Calculated change in volume per atom and density of states near the Fermi level for point defects in crystals that contain cadmium

This brief covers 16 point defects in crystals that contain cadmium. Their change in volume per atom and density of states near the Fermi level were calculated with r2SCAN, run in VASP.

| crystal | crystal structure | defect | change in volume (%) | DOS within 0.4 eV of the Fermi level (states/eV per atom) |
|---|---|---|---|---|
| CdPt3 | Cu3Au type | Pb-doped, cell of 32 atoms | 0.89 | 0.771 |
| CaCdAu2 | Heusler | Li-doped, cell of 32 atoms | 0.32 | 0.366 |
| Cd | hcp | 6.25% Ag, +2% biaxial strain in the (0001) plane | −4.97 | 0.307 |
| Cd3SeS2 | I4/mmm | 25% As | 1.56 | 0.292 |
| Zn5Cd | P-6m2 | In-doped, cell of 24 atoms | 3.29 | 0.280 |
| Mg2Cd3Ag3 | P-6m2 | Ga-doped, cell of 24 atoms | −0.81 | 0.266 |
| CdPd5As | P4/mmm | 10% Zn | −0.27 | 0.256 |
| LiLaCdP2 | Pmmm | 16.7% Ga | −0.66 | 0.253 |
| CdAg | CsCl type | 25% Li | −1.33 | 0.249 |
| Mg4CdAg5 | P4/mmm | 25% In | 2.57 | 0.245 |
| Zn2CdCuO4 | P3m1 | 6.25% F | 0.92 | 0.228 |
| Cd3TeSe2 | P-3m1 | Bi-doped, cell of 24 atoms | 0.41 | 0.203 |
| Cd3SnTe4 | P4/mmm | In-doped, cell of 32 atoms | −0.47 | 0.198 |
| Cd2SnSe2S | P3m1 | 25% Ga | −1.74 | 0.188 |
| Cd4TeSe3 | P4/mmm | Cl-doped, cell of 32 atoms | −1.14 | 0.065 |
| Cd4Se3S | Pm-3m | 6.25% In | 0.29 | 0.059 |

Values of density of states near the Fermi level range from 0.059 states/eV per atom for Cd4Se3S with 6.25% In to 0.771 states/eV per atom for Pb-doped CdPt3. The density of states near the Fermi level does not follow the change in volume per atom in any clear way here.